### Results for crystals of space group Cm that contain phosphorus: band gap and volume per atom

For 8 crystals of space group Cm that contain phosphorus, band gap and volume per atom were calculated with r2SCAN in the unnamed code. The table sums up what came out. Unlike the other columns, mean atomic mass follows from the chemical formula alone.

```
crystal	band gap (eV)	mean atomic mass (u)	volume per atom (Å³)
Al3InAsP3	1.8	45	22.27
Al6SbAsP4	1.5	40	22.22
Ga6PN5	0.8	43	13.13
Ga2In4As3P3	0.6	76	25.11
ScAlInBP4	0.2	40	18.85
GaInB6P4N4	0.0	27	11.69
GaB3P2N2	0.0	24	11.07
TaNbMo4P6	0.0	70	14.90
```

Taking the 3 crystals that contain arsenic as one group, their mean band gap is 1.3 eV, while the rest of the table averages 0.2 eV. Sorting by band gap mostly sorts by volume per atom as well: crystals with a larger band gap generally show a larger volume per atom. Al6SbAsP4 goes against this: its band gap is larger than that of Ga2In4As3P3 (1.5 eV against 0.6 eV), yet its volume per atom is smaller (22.22 Å³ against 25.11 Å³). Another exception is Ga6PN5 compared with ScAlInBP4. Ga6PN5 has the larger band gap (0.8 eV against 0.2 eV), yet its volume per atom of 13.13 Å³ is smaller than the 18.85 Å³ of ScAlInBP4.